Calculated elastic constant C13 and density of crystals of space group P-6m2

The table lists elastic constant C13 and density for 9 crystals of space group P-6m2, all calculated with PBEsol in VASP 6.6.1.

| crystal | C13 (GPa) | density (g/cm³) |
|---|---|---|
| HfW5N6 | 259.36 | 15.94 |
| Cu3Pd3Sn2 | 117.85 | 10.41 |
| NbMoN2 | 213.43 | 8.77 |
| BaAuAs | 27.89 | 8.53 |
| BaPdAs | 37.44 | 6.98 |
| Ni2SeS | 112.17 | 6.88 |
| Ba3Te2Se | 21.74 | 5.16 |
| AlGaIn2S6 | 48.33 | 4.17 |
| KSr2AsBr2 | 11.16 | 3.74 |

Of the crystals in the table, HfW5N6 has the highest density, 15.94 g/cm³, and KSr2AsBr2 the lowest density, 3.74 g/cm³. In most cases, the elastic constant C13 is higher where the density is higher. Against the trend, the elastic constant C13 of BaAuAs (27.89 GPa) is lower than that of Ni2SeS (112.17 GPa), even though the density of BaAuAs is higher, 8.53 g/cm³ against 6.88 g/cm³.